Substitution energy and density of states near the Fermi level of point defects in crystals that contain hafnium

The table lists the substitution energy and density of states near the Fermi level of 7 point defects in crystals that contain hafnium. All values were calculated with r2SCAN in VASP.

```
crystal,crystal structure,defect,substitution energy (eV),DOS within 0.4 eV of the Fermi level (states/eV per atom)
Hf3CN2,Immm,"B-doped, cell of 30 atoms",0.872,0.22
HfTaC2,P4/mmm,"B-doped, cell of 32 atoms",0.300,0.21
Hf4BiAsP2,P-6m2,"Ta-doped, cell of 32 atoms",1.356,0.25
HfPt3,P6_3/mmc,"Nb-doped, cell of 32 atoms",2.275,0.25
HfWN2,P-6m2,"Cl-doped, cell of 36 atoms",5.684,0.24
Zr7HfN8,C2/m,"Bi-doped, cell of 32 atoms",7.684,0.33
Hf2Ti4C3N3,Cm,"F-doped, cell of 24 atoms",-2.178,0.34
```

The highest substitution energy here is 7.684 eV, for Bi-doped Zr7HfN8. The lowest is -2.178 eV, for F-doped Hf2Ti4C3N3. In this set, the substitution energy does not follow the density of states near the Fermi level in any clear way.

Each defect is neutral. The pure elements serve as the source and sink of atoms in the energies.